Computed density of states near the Fermi level, mean nearest-neighbour distance and density for selected crystals that contain nitrogen

For this exercise, the density of states near the Fermi level, mean nearest-neighbour distance and density of 16 crystals that contain nitrogen were calculated with LDA, using SIESTA 5.4.2, and collected in the table below. Only the mean atomic mass was independent of the calculations, being fixed by the formula of each crystal.

| crystal | DOS within 0.2 eV of the Fermi level (states/eV per atom) | mean nearest-neighbour distance (Å) | density (g/cm³) | mean atomic mass (u) |
|---|---|---|---|---|
| Al4PN3 (P3m1) | 0.074 | 1.937 | 3.07 | 22.62 |
| Al3PN2 (P3m1) | 0.132 | 1.956 | 3.00 | 23.32 |
| TiMo3N2 (Imm2) | 0.363 | 2.065 | 8.74 | 60.62 |
| VMoN2 (P-3m1) | 0.453 | 2.071 | 8.06 | 43.73 |
| Ti4CN3 (C2/m) | 0.351 | 2.094 | 5.49 | 30.69 |
| Ti4C3N (Pm-3m) | 0.218 | 2.123 | 5.24 | 30.19 |
| Hf2Mo3N5 (I4/mmm) | 0.452 | 2.125 | 11.42 | 71.49 |
| ZrTiN2 (Pmmn) | 0.363 | 2.138 | 6.62 | 41.78 |
| TaMo3N4 (R-3m) | 0.607 | 2.143 | 10.94 | 65.60 |
| Nb4N3 (I4/mmm) | 0.394 | 2.151 | 8.49 | 59.09 |
| NbWN2Cl2 (Cm) | 0.296 | 2.165 | 7.16 | 62.61 |
| WN (NiAs type) | 0.626 | 2.168 | 16.50 | 98.92 |
| ZrHfTi2N4 (Pmmm) | 0.388 | 2.172 | 8.41 | 52.68 |
| Nb2MoCN2 (P-6m2) | 0.306 | 2.179 | 8.51 | 53.63 |
| Ta2NbN3 (Cm) | 0.065 | 2.196 | 13.14 | 82.80 |
| Zr3TaN4 (R-3m) | 0.328 | 2.227 | 9.41 | 63.83 |

Crystals with a higher density mostly had a higher mean atomic mass as well, though the tendency was not strict. Comparing Nb2MoCN2 with NbWN2Cl2 gave a counterexample. The density of Nb2MoCN2, 8.51 g/cm³, was higher than that of NbWN2Cl2, 7.16 g/cm³, whereas its mean atomic mass, 53.63 u, was lower than the 62.61 u found for NbWN2Cl2. Despite having the heavier atoms, NbWN2Cl2 was the less dense crystal. Its volume per atom was 14.53 Å³, while that of Nb2MoCN2 was 10.46 Å³. Density is the mean atomic mass divided by the volume per atom, and here the volume ratio exceeded the mass ratio. The 3 crystals that contain tantalum had a mean density of 11.16 g/cm³, against 7.75 g/cm³ for the rest.